The table below lists 7 sheets that contain sulfur. For each crystal it gives the minimum direct gap and ionisation energy. All values were calculated with HSE03 in VASP 6.6.1. All structures had been relaxed in advance. That relaxation used PBE+D3(BJ), a different method.

```
crystal                          form  minimum direct gap (eV)  ionisation energy (eV)
WS2                      single layer                    2.259                    5.96
TiS2                     single layer                    0.955                    5.96
MoS2     turned 180°, S over a hollow                    2.186                    5.74
InS      turned 180°, S over a hollow                    2.072                    6.44
GaS      turned 180°, S over a hollow                    2.908                    6.35
ZrSnS4                       4 layers                    1.476                    6.91
SnS2                         2 layers                    2.379                    7.19
```

We looked for a connection between the minimum direct gap and the ionisation energy. In this table, none is clearly visible.